**Calculated band gaps for crystals of space group P-3m1**

Below are band gaps for 10 crystals of space group P-3m1. The values come from HSEsol calculations run in the unnamed plane-wave code. Before these calculations, all structures had been relaxed with PBE+D3(BJ). Unlike the other columns, the mean atomic mass needs no calculation. The formula fixes it.

```
crystal,mean atomic mass (u),band gap (eV)
ZrTiS4,44.56,0.73
HfTiO4,48.39,3.81
HfTiTe4,122.79,0.00
HfTiS4,59.10,0.81
ZrSeS,67.42,0.61
HfSnSe4,102.18,0.86
TiSeS,52.97,0.00
SnSeS,76.58,1.13
HfSeS,96.51,0.76
Zr3HfSe8,90.33,0.59
```

Across these crystals, mean atomic mass does not follow band gap in any clear way. Down the group the band gap climbs without a break: TiSeS 0.00 eV, ZrSeS 0.61 eV, HfSeS 0.76 eV.